This table collects the density and band gap of 14 crystals that contain gallium. The values come from r2SCAN calculations carried out in VASP 6.6.1. Mean atomic masses are taken from the formulas, not from the calculations.

| crystal | structure | density (g/cm³) | mean atomic mass (u) | band gap (eV) |
|---|---|---|---|---|
| GaAsS4 | I-4 | 3.129 | 45 | 2.138 |
| Al3GaTe2Se2S2 | P1 | 3.817 | 63 | 2.204 |
| GaInBP3 | Imm2 | 4.265 | 48 | 0.646 |
| Sr4Al3GaGe4 | P-6m2 | 4.328 | 66 | 0.000 |
| Sc2AlGaO6 | R3 | 4.509 | 28 | 4.888 |
| YScGa2O6 | P-3m1 | 5.226 | 37 | 3.288 |
| Ga4AsPN2 | I-42m | 5.362 | 52 | 0.000 |
| Y6ScGaN8 | P2/m | 5.781 | 48 | 0.759 |
| Ga5BSb2N4 | P3m1 | 5.920 | 55 | 0.000 |
| MgGaIn2 | I-4m2 | 6.032 | 81 | 0.000 |
| Ga2In2AsN3 | P3m1 | 6.257 | 61 | 0.000 |
| NbGaO4 | P2_1/c | 6.301 | 38 | 2.327 |
| Ga7InN8 | Cmmm | 7.519 | 45 | 0.615 |
| Nb2GaC | P6_3/mmc | 7.696 | 67 | 0.000 |

Crystals with a larger band gap tend to have a lower mean atomic mass. Compare Al3GaTe2Se2S2 and Ga7InN8. The band gap is larger for Al3GaTe2Se2S2 (2.204 eV) than for Ga7InN8 (0.615 eV), while the mean atomic mass is higher for Al3GaTe2Se2S2 (63 u) than for Ga7InN8 (45 u). Dividing the table by whether the crystals contain oxygen gives 3 crystals with a mean band gap of 3.501 eV and a remainder with a mean of 0.578 eV.